The values in this table were calculated, not taken from elsewhere: band gaps for 7 crystals of space group Cm, from mBJ runs in VASP 6.6.1. I used structures that had been relaxed beforehand with PBE. I took the mean atomic mass directly from the formula, as it did not come out of the calculations. Calculations of this kind did not show whether all of these crystals can be made, and some of them exist only on paper.

```
crystal     band gap (eV)  mean atomic mass (u)
HfTiSi8C10           1.81                  28.6
Zn2Al3GaO8           3.76                  29.2
TaNbS5               0.84                  62.0
Zn2HgO3              0.94                  63.2
ZrSnPb2O6            3.25                  72.0
TaNb3As2P2           0.00                  83.9
Cd4Se3S              2.01                  89.8
```

The smallest band gap belonged to TaNb3As2P2 (0.00 eV) and the largest band gap to Zn2Al3GaO8 (3.76 eV). There was no clear trend between the mean atomic mass and the band gap in this set.